The table below lists density of states near the Fermi level and Drude plasma energy for 7 crystals that contain magnesium, all calculated at the PBEsol level with the unnamed plane-wave code.

<table>
<tr><th>crystal</th><th>DOS within 0.2 eV of the Fermi level (states/eV per atom)</th><th>Drude plasma energy (eV)</th></tr>
<tr><td>SrMg3 (Fm-3m)</td><td>0.689</td><td>4.4</td></tr>
<tr><td>MgScCu2 (Heusler)</td><td>0.665</td><td>5.6</td></tr>
<tr><td>MgScAg2 (Heusler)</td><td>0.659</td><td>5.4</td></tr>
<tr><td>MgScAu2 (Heusler)</td><td>0.502</td><td>6.5</td></tr>
<tr><td>Mg2Zn (antifluorite)</td><td>0.478</td><td>7.4</td></tr>
<tr><td>Mg2Ge (I4/mcm)</td><td>0.392</td><td>6.9</td></tr>
<tr><td>MgAuSn (half-Heusler)</td><td>0.343</td><td>6.6</td></tr>
</table>

Crystals with a higher Drude plasma energy mostly have a lower density of states near the Fermi level, though not in every case. The trend does not hold for Mg2Zn and MgAuSn. Although Mg2Zn has the higher Drude plasma energy (7.4 eV against 6.6 eV), its density of states near the Fermi level is higher: 0.478 states/eV per atom against 0.343 states/eV per atom. Close in Drude plasma energy, at 6.5 eV and 6.6 eV, MgScAu2 and MgAuSn still lie well apart in density of states near the Fermi level, with 0.502 states/eV per atom and 0.343 states/eV per atom.